## Calculated lattice parameter b and volume per atom of crystals of space group Fmm2 that contain sulfur

This table summarises the lattice parameter b and volume per atom of 18 crystals of space group Fmm2 that contain sulfur. The values are not measured but were calculated with r2SCAN in the unnamed plane-wave code.

| crystal | b (Å) | volume per atom (Å³) |
|---|---|---|
| Zr2HfSnS2O6 | 7.5335 | 14.801 |
| Zn2AlAgS2O2 | 7.5616 | 15.844 |
| CdCu2SiSe2S2 | 7.9262 | 20.674 |
| Cu2HgSiSe2S2 | 7.9612 | 20.836 |
| ZnCu2SnSe2S2 | 7.8778 | 21.395 |
| Zn2AlAgSe2S2 | 8.0545 | 21.956 |
| ZnCu2PbSe2S2 | 7.9911 | 22.240 |
| CdCu2SnSe2S2 | 8.0781 | 22.814 |
| ZnAg2GeSe2S2 | 7.8730 | 23.085 |
| CdAg2GeSe2S2 | 8.2485 | 24.663 |
| Pb2SeS3 | 8.8240 | 24.710 |
| Ag2HgGeSe2S2 | 8.2950 | 24.832 |
| GaCd2AgSe2S2 | 8.4367 | 25.066 |
| Na3SbSe2S2 | 10.8023 | 25.081 |
| Sn2Se3S | 8.9661 | 25.103 |
| CdCu2SnTe2S2 | 8.3553 | 25.465 |
| Tl4SeS3 | 11.2826 | 27.460 |
| Tl4Se3S | 11.4106 | 28.771 |

As a rule, though with some exceptions, the crystals with a larger lattice parameter b are also those with a larger volume per atom. Cu2HgSiSe2S2 departs from this trend. Its lattice parameter b is larger than that of ZnAg2GeSe2S2 (7.9612 Å against 7.8730 Å), yet its volume per atom is smaller (20.836 Å³ against 23.085 Å³). The comparison of Pb2SeS3 with CdCu2SnTe2S2 likewise departs from the trend. Here Pb2SeS3 exhibits the larger lattice parameter b (8.8240 Å versus 8.3553 Å), yet its volume per atom of 24.710 Å³ is smaller than the 25.465 Å³ found for CdCu2SnTe2S2. Within this set, the largest lattice parameter b belongs to Tl4Se3S (11.4106 Å), while the smallest lattice parameter b is found for Zr2HfSnS2O6 (7.5335 Å).